Crystals that contain silver and their calculated density and formation energy

We used CP2K with LDA to calculate the density and formation energy of 15 crystals that contain silver, and the table summarizes what came out.

| crystal | density (g/cm³) | formation energy (eV/atom) |
|---|---|---|
| Al4Ag (P-6m2) | 4.52 | 0.00 |
| AlAgSb2S5 (P3m1) | 5.04 | −0.47 |
| MgCuAgSiSe4 (I-4) | 4.95 | −0.47 |
| Zn2AlAgS2O2 (Fmm2) | 4.94 | −1.30 |
| AlGaAg2Te4 (I-4) | 5.81 | −0.27 |
| Ca3Ag3As2P (P-6) | 5.89 | −0.86 |
| In2Ag2Si (Cm) | 8.19 | 0.18 |
| MgAgAs (half-Heusler) | 5.86 | −0.23 |
| GaAg2BSe4 (I-4) | 6.06 | −0.23 |
| NaAg2SbTe4 (I-42m) | 5.38 | −0.10 |
| GaAgSe2 (I-42d) | 5.86 | −0.41 |
| Ca3Ag3As2P (P-62m) | 5.90 | −0.86 |
| AgSn (NiAs type) | 8.57 | 0.04 |
| CsAg2SbTe4 (I-42m) | 5.78 | −0.13 |
| RbAg2SbTe4 (I-42m) | 5.73 | −0.13 |

The formation energy does not follow the density in any evident way here. At one end of the range sits AgSn, whose density is 8.57 g/cm³, and at the other end sits Al4Ag, with 4.52 g/cm³.